**Mean nearest-neighbour distance, minimum direct gap and formation energy for crystals that contain selenium**

Calculations with PBE+D3(BJ) in VASP 6.6.1 gave the mean nearest-neighbour distance, minimum direct gap and formation energy shown here. The table contains 14 crystals that contain selenium.

| crystal | structure | mean nearest-neighbour distance (Å) | minimum direct gap (eV) | formation energy (eV/atom) |
|---|---|---|---|---|
| P2Se5 | Fdd2 | 2.180 | 0.502 | 0.15 |
| Pt2Sn2SeS7 | P3m1 | 2.498 | 1.243 | −0.45 |
| AlCuSe2 | I-42d | 2.404 | 1.052 | −0.57 |
| In4Se3S | Pm | 2.615 | 0.380 | −0.50 |
| Mo2TeSe2S | Cm | 2.520 | 0.866 | −0.63 |
| Y2Se3 | R-3m | 2.791 | 2.136 | −1.85 |
| Al2SeS | P-6m2 | 2.382 | 2.349 | −0.78 |
| K4PbSeC | R3m | 2.879 | 0.970 | 0.02 |
| W4Se3S5 | P1 | 2.437 | 1.141 | −0.80 |
| W2TeSe3 | P2_1/m | 2.568 | 0.990 | −0.42 |
| HfSn4Se2S8 | P3m1 | 2.595 | 1.112 | −0.72 |
| Zr4SeS7 | P3m1 | 2.567 | 0.994 | −1.62 |
| InSb3Se3S3 | R3m | 2.736 | 0.192 | −0.36 |
| AgSbP2Se6 | C2 | 2.330 | 0.922 | −0.12 |

In this table, the mean nearest-neighbour distance does not follow the minimum direct gap in any clear way. Some crystals in this list exist only on paper. The calculations do not show whether they can be made.